### Calculated ionisation energy and band gap: sheets that contain selenium

Calculated ionisation energy and band gap are given here for 10 sheets that contain selenium. The method is LAK, and the program is VASP 6.6.1. The structures used here come from an earlier relaxation with PBE+D3(BJ).

| crystal | form | ionisation energy (eV) | band gap (eV) |
|---|---|---|---|
| Bi2Te2Se | 3 layers | 4.95 | 0.7 |
| WSe2 | 3 layers | 4.96 | 1.3 |
| MoSe2 | 3 layers | 5.13 | 1.1 |
| GeSn2Se6 | single layer | 6.18 | 1.0 |
| In2SeS | single layer | 5.85 | 2.3 |
| ZrSn3Se8 | single layer | 6.36 | 0.7 |
| GaSe | turned 180°, Se over Ga | 5.78 | 2.2 |
| Bi2TeSe2 | parallel, Se over Se | 5.89 | 1.5 |
| HfSe2 | single layer | 5.87 | 1.1 |
| SnSe2 | 4 layers | 6.23 | 1.1 |

The ionisation energy ranges from 4.95 eV for Bi2Te2Se to 6.36 eV for ZrSn3Se8. The ionisation energy does not follow the band gap in any clear way here.